Table of band gap, formation energy and mean nearest-neighbour distance for crystals that contain aluminium

Calculated band gap, formation energy and mean nearest-neighbour distance of 18 crystals that contain aluminium (r2SCAN, the unnamed code).

```
crystal     structure  band gap (eV)  formation energy (eV/atom)  mean nearest-neighbour distance (Å)
Al2O3            Cmcm            5.6                     -3.0178                               1.8602
Al4PN3           P3m1            0.0                     -1.1399                               1.9431
ScAlIn2O6        C2/m            2.2                     -2.5954                               1.9586
ScAl3C3      P6_3/mmc            0.3                     -0.5473                               2.0612
HfNbAlN3         P3m1            0.0                     -1.3897                               2.1182
Al6SbAsP4        C222            1.5                     -0.6101                               2.4142
AlIn2AsP2          Cm            1.4                     -0.4817                               2.4503
Al6Sb3As2P         Cm            1.1                     -0.4156                               2.4900
AlP           WC type            0.0                     -0.1372                               2.5533
Al2AsP          P-6m2            0.0                     -0.3654                               2.5600
Al2AsP          P-3m1            0.0                     -0.3669                               2.5607
AlCuRu2       Heusler            0.0                     -0.1003                               2.5636
Al3RhIr2       P4/mmm            0.0                     -1.0843                               2.5830
Al4CuW         I4/mmm            0.0                     -0.1502                               2.5863
AlAs        NiAs type            0.0                     -0.3160                               2.6252
Al2Ge3           Fmmm            0.0                      0.3422                               2.7368
AlSb               Cm            0.0                      0.1523                               2.7532
AlIn6Sb7           R3            0.3                     -0.2438                               2.7775
```

The largest mean nearest-neighbour distance belongs to AlIn6Sb7, at 2.7775 Å. The smallest mean nearest-neighbour distance belongs to Al2O3, at 1.8602 Å. Crystals with a higher formation energy mostly have a larger mean nearest-neighbour distance. Compared with Al3RhIr2, Al6Sb3As2P has the higher formation energy (-0.4156 eV/atom against -1.0843 eV/atom), yet its mean nearest-neighbour distance of 2.4900 Å is smaller than the 2.5830 Å of Al3RhIr2.